### The Young's modulus, bulk modulus, Poisson's ratio and mean nearest-neighbour distance of crystals of space group I-4m2

For 14 crystals of space group I-4m2, the Young's modulus, bulk modulus, Poisson's ratio and mean nearest-neighbour distance were calculated with PET-MAD-S 1.6+D3(BJ) in UPET. The values are collected in the following table.

```
crystal	Young's modulus (GPa)	bulk modulus (GPa)	Poisson's ratio	mean nearest-neighbour distance (Å)
Au2BrCl	7	19.86	0.44	2.342
Hg7Se2S5	32	54.49	0.40	2.576
ZnCd4Te4Se	41	43.29	0.34	2.719
Zn7Se2S5	86	73.49	0.31	2.344
GaIn2As2N	97	79.97	0.30	2.332
Zn3Te2S	73	56.55	0.29	2.499
AlGa3In4Sb8	60	46.52	0.28	2.701
Ga3In2Sb5	62	46.86	0.28	2.688
Ga3In2SbAs4	78	58.54	0.28	2.532
Ga8P5N3	158	110.63	0.26	2.109
Al5As3P2	108	74.36	0.26	2.407
Al2BAsP2	150	96.96	0.24	2.227
Y2ScInN4	288	178.50	0.23	2.306
Lu2ScInN4	333	181.86	0.19	2.288
```

The bulk modulus and the mean nearest-neighbour distance tend to move in opposite directions: where the bulk modulus is higher, the mean nearest-neighbour distance is mostly smaller. One counterexample is Hg7Se2S5, whose bulk modulus of 54.49 GPa is higher than that of Au2BrCl (19.86 GPa). Its mean nearest-neighbour distance of 2.576 Å is nevertheless larger than the 2.342 Å found for Au2BrCl. The mean nearest-neighbour distance ranges from 2.109 Å for Ga8P5N3 to 2.719 Å for ZnCd4Te4Se.